**Computed entropy at 298 K, shear modulus and Grüneisen parameter of crystals of three elements**

Each row holds one of 18 crystals of three elements. The columns give entropy at 298 K, shear modulus and Grüneisen parameter. The values come from calculations with PBEsol in VASP.

```
crystal      structure  entropy at 298 K (J/(K·mol of atoms))  shear modulus (GPa)  Grüneisen parameter at 300 K
RuOsSi2         P4/mmm                                  24.58                128.9                          2.25
TiZnIr2         P4/mmm                                  32.42                 91.5                          2.08
NbFeSb    half-Heusler                                  27.83                 87.2                          1.62
ZrNiSn    half-Heusler                                  30.98                 79.8                          1.56
Al3PN2           I-4m2                                  15.05                 70.9                          0.65
Lu3PbC           Pm-3m                                  38.32                 70.0                          1.37
Sc3GaN4             Cm                                  17.01                 63.2                          0.78
HfPdPb    half-Heusler                                  39.88                 53.5                          1.73
Al4NiRh3         Im-3m                                  25.93                 48.8                          1.98
YCu2Sn         Heusler                                  40.71                 39.0                          2.20
Mg4TlAg3         Im-3m                                  40.89                 22.5                          2.19
AlPO4              I-4                                  16.31                 21.2                          0.49
NaSbTe2           R-3m                                  46.52                 17.6                          1.49
Ba2PCl            R-3m                                  42.78                 17.2                          1.52
BaSrCl4         P4/mmm                                  39.47                 13.5                          1.80
MgHg3Te4         P-43m                                  49.70                 12.9                          0.47
MgHg2Te3          P3m1                                  48.60                 12.6                          0.42
K4CdP2            R-3m                                  42.58                  8.8                          1.21
```

- The shear modulus and the entropy at 298 K tend to move in opposite directions in this table.
- Compare TiZnIr2 with AlPO4. The shear modulus of TiZnIr2 is higher: 91.5 GPa against 21.2 GPa. The entropy at 298 K of TiZnIr2 is higher: 32.42 J/(K·mol of atoms) against 16.31 J/(K·mol of atoms).
- Averaged over the 3 crystals that contain tellurium, the shear modulus is 14.4 GPa. Averaged over the others, it is 54.4 GPa.